Crystals that contain nitrogen: formation energy and volume per atom

Below are the formation energy and volume per atom of 17 crystals that contain nitrogen. Each value was computed with PET-OMat-S in UPET.

| crystal | structure | formation energy (eV/atom) | volume per atom (Å³) |
|---|---|---|---|
| Ga3CoN | R3m | 0.1923 | 13.703 |
| CrFeCN | P-6m2 | 0.0358 | 9.607 |
| AlGaIn10N12 | I-42m | -0.0998 | 15.186 |
| AlIn2As2N | Imm2 | -0.1625 | 21.896 |
| Ga3PN2 | R3 | -0.2769 | 14.533 |
| AlIn3N4 | P6_3mc | -0.3156 | 14.530 |
| W3Mo5N8 | P3m1 | -0.4168 | 10.173 |
| Si3Ge2SnN8 | C2 | -0.4505 | 11.277 |
| AlMo2Si2N5 | R3m | -0.4921 | 9.044 |
| ScAlIn2N4 | C2 | -0.5416 | 11.610 |
| TaWN2 | P-3m1 | -0.6466 | 10.554 |
| LiVNCl | P-6m2 | -0.7333 | 12.105 |
| Zr2AsN | P4/mmm | -0.9128 | 16.613 |
| Ca3BN3 | P4/mmm | -1.1357 | 14.824 |
| Ti3V2CN4 | R-3m | -1.3674 | 9.351 |
| Y3Sc2Al2N7 | R3m | -1.5319 | 11.986 |
| Sc3TiN4 | Pm-3m | -1.9048 | 10.963 |

The volume per atom is largest for AlIn2As2N (21.896 Å³) and smallest for AlMo2Si2N5 (9.044 Å³). Knowing the volume per atom of a crystal in this table does not allow a useful estimate of its formation energy.